## Crystals of space group Pm: maximum zone-centre phonon frequency without LO shift, mean nearest-neighbour distance, bulk modulus and shear modulus

The table listed the maximum zone-centre phonon frequency without LO shift, mean nearest-neighbour distance, bulk modulus and shear modulus of 14 crystals of space group Pm, calculated with rVV10 in the unnamed code.

| crystal | max. phonon at Γ, no LO shift (cm⁻¹) | mean nearest-neighbour distance (Å) | bulk modulus (GPa) | shear modulus (GPa) |
|---|---|---|---|---|
| ZnSnS2 | 298.3 | 2.3954 | 26.00 | 15 |
| As3PTe6 | 246.8 | 2.7382 | 31.32 | 19 |
| ReMoSeS3 | 378.2 | 2.4387 | 49.60 | 28 |
| ZrTiP2Cl2 | 366.2 | 2.5072 | 32.91 | 19 |
| Ge3SnTeSe3 | 198.0 | 2.6614 | 26.92 | 13 |
| As3PS6 | 412.0 | 2.3114 | 27.95 | 13 |
| Ag2C2SN2O | 2138.5 | 1.4852 | 17.43 | 4 |
| As3PSe6 | 309.9 | 2.4956 | 31.49 | 19 |
| WMo3O12 | 1008.0 | 1.7841 | 60.71 | 46 |
| Sn4TeSeS2 | 243.0 | 2.7369 | 28.50 | 15 |
| WMoO6 | 1001.3 | 1.7911 | 65.00 | 49 |
| Au2C2SN2O | 2166.3 | 1.4643 | 17.00 | 5 |
| Ga4Te3Se | 267.4 | 2.5723 | 26.93 | 15 |
| BiSbAs2O8 | 835.0 | 1.7919 | 47.45 | 26 |

WMoO6 showed the highest bulk modulus in the table (65.00 GPa), while the lowest bulk modulus, 17.00 GPa, was found for Au2C2SN2O. A higher shear modulus mostly went together with a higher bulk modulus. The tendency did not hold for ZnSnS2 and As3PS6. With a higher shear modulus (15 GPa against 13 GPa), ZnSnS2 nevertheless had the lower bulk modulus of the two (26.00 GPa against 27.95 GPa). Taken separately, the 3 crystals that contain molybdenum averaged 58.44 GPa in bulk modulus, while the others averaged 28.54 GPa. Where a single element was replaced by the one below it in its group, the bulk modulus rose at some steps and fell at others (As3PS6 27.95 GPa, As3PSe6 31.49 GPa, As3PTe6 31.32 GPa).